The table below lists the bulk modulus, density and lattice parameter b of 9 crystals of space group Amm2 that contain phosphorus, all calculated with PBE in VASP.

```
crystal     bulk modulus (GPa)  density (g/cm³)    b (Å)
Al4SbP3                   70.9              2.9   8.0490
Al4SbAsP2                 67.9              3.2   8.1204
Al4BiP3                   65.7              3.6   8.1081
AlGa3SbP3                 65.0              4.1   8.0551
Ga4SbP3                   64.2              4.5   8.0524
In4SbP3                   51.2              4.9   8.6807
AlGa3Bi2P2                51.0              5.6   8.4013
K4Ag2AsP                  21.0              3.3  10.0366
K4Li2AsP                  17.1              1.9  10.0639
```

Of the crystals listed, Al4SbP3 has the highest bulk modulus, 70.9 GPa, and K4Li2AsP the lowest, 17.1 GPa. There is a general tendency in the table for the lattice parameter b to be smaller when the bulk modulus is higher.

The trend does not hold for Al4SbAsP2 and Ga4SbP3. With 67.9 GPa, Al4SbAsP2 has the higher bulk modulus (against 64.2 GPa for Ga4SbP3), but its lattice parameter b is larger: 8.1204 Å against 8.0524 Å. The series Al4SbP3 70.9 GPa, Ga4SbP3 64.2 GPa, In4SbP3 51.2 GPa replaces a single element by the next one down its group, and each step lowers the bulk modulus. Among the entries, 3 crystals contain arsenic. Their bulk modulus averages 35.3 GPa, while the others average 61.3 GPa. PBE usually gives volumes slightly larger than measured ones, and so densities that are slightly too low.